Maximum atomic spin moment and band gap across crystals of space group Immm that contain fluorine

Below are 8 crystals of space group Immm that contain fluorine with their maximum atomic spin moment and band gap, each calculated with PBEsol using VASP 6.6.1.

| crystal | max. spin moment of an atom (μB) | band gap (eV) |
|---|---|---|
| CrInF5 | 3.7 | 0.000 |
| NaLiCr2F8 | 2.8 | 1.323 |
| NaCr2AgF8 | 2.8 | 1.091 |
| NaCr2CuF8 | 2.9 | 0.000 |
| KNaCr2F8 | 2.8 | 1.196 |
| AlNiF5 | 1.7 | 0.958 |
| CrGaF5 | 3.7 | 0.000 |
| AlFeF5 | 3.7 | 0.359 |

- Mean band gap: 0.902 eV for the 4 crystals that contain sodium, 0.329 eV for the rest.
- As a rule, a larger band gap goes with a smaller maximum atomic spin moment in this table.
- NaLiCr2F8 runs against this: its band gap is larger than that of AlNiF5 (1.323 eV against 0.958 eV), but its maximum atomic spin moment is larger (2.8 μB against 1.7 μB).

Band gaps calculated with PBEsol are usually smaller than measured ones.